The table below lists minimum direct gaps for 6 crystals that contain oxygen, calculated with PBEsol in Quantum ESPRESSO. The structures used were those relaxed previously with r2SCAN, a separate method. Unlike the other columns, the mean atomic mass was not calculated but derived from the formula.

| crystal | structure | minimum direct gap (eV) | mean atomic mass (u) |
|---|---|---|---|
| YTaPb2O6 | Pmm2 | 2.52 | 78.03 |
| PbZrO3 | cubic perovskite | 2.36 | 69.28 |
| SrCu2O2 | I4_1/amd | 1.76 | 49.34 |
| Nb2O5 | Cm | 2.65 | 37.97 |
| Ge3N2O3 | Cmc2_1 | 1.45 | 36.74 |
| NaCNO | R3m | 4.64 | 16.25 |

The minimum direct gap does not follow the mean atomic mass in any evident way here. The minimum direct gap ranges from 1.45 eV for Ge3N2O3 to 4.64 eV for NaCNO.